**Calculated shear modulus and density of crystals that contain gold**

The table below gives the shear modulus and density of 9 crystals that contain gold, all calculated with LDA in VASP.

<table>
<tr><th>crystal</th><th>shear modulus (GPa)</th><th>density (g/cm³)</th></tr>
<tr><td>Fe3Au (Cu3Au type)</td><td>84.1</td><td>12.3</td></tr>
<tr><td>AlAuO2 (R-3m)</td><td>80.1</td><td>9.8</td></tr>
<tr><td>AlGaAu2O4 (R-3m)</td><td>71.1</td><td>10.3</td></tr>
<tr><td>Sc3AuN (Pm-3m)</td><td>60.9</td><td>7.2</td></tr>
<tr><td>AuPt (R-3m)</td><td>55.3</td><td>20.7</td></tr>
<tr><td>AgAu (P4/mmm)</td><td>37.8</td><td>15.5</td></tr>
<tr><td>Ni2AuSn (Heusler)</td><td>32.7</td><td>13.0</td></tr>
<tr><td>LiAuSn2 (P-3m1)</td><td>18.1</td><td>8.7</td></tr>
<tr><td>AgAuS (Cmcm)</td><td>14.1</td><td>9.9</td></tr>
</table>

Within this set, knowing the density of a crystal says little about its shear modulus.